## A survey of band gaps in crystals that contain silicon

The table below lists the calculated band gaps of 13 crystals that contain silicon, obtained with r2SCAN+SOC in VASP 6.6.1. All calculations start from structures that had already been relaxed with PBEsol. Unlike the other columns, the mean atomic mass comes from the formula alone rather than from the calculations.

```
crystal	mean atomic mass (u)	band gap (eV)
Si3Sn7 (Imm2)	92	0.000
CeSi (Pnma)	84	0.000
SiGe2Sn (P-4m2)	73	0.189
Si3Ge4Sn (P-43m)	62	0.397
Si2Sn (antifluorite)	58	0.000
Si2Sn (I-4m2)	58	0.314
Si2Sn (I4/mmm)	58	0.000
Si2Sn (Imma)	58	0.000
Si2Sn (P6/mmm)	58	0.000
CdSiO3 (R-3c)	38	3.354
Si5GeN8 (F-43m)	23	4.075
SiO2 (I-42d)	20	6.428
SiO2 (I4_1/amd)	20	6.983
```

- Looking down the table, the crystals with a larger band gap mostly show a lower mean atomic mass.
- Still, there are departures from the trend, such as SiGe2Sn and Si2Sn (antifluorite). Here SiGe2Sn has the larger band gap, at 0.189 eV against 0.000 eV, while its mean atomic mass is higher, at 73 u against 58 u.
- The mean band gap is 5.588 eV among the 3 crystals that contain oxygen and 0.497 eV among the rest.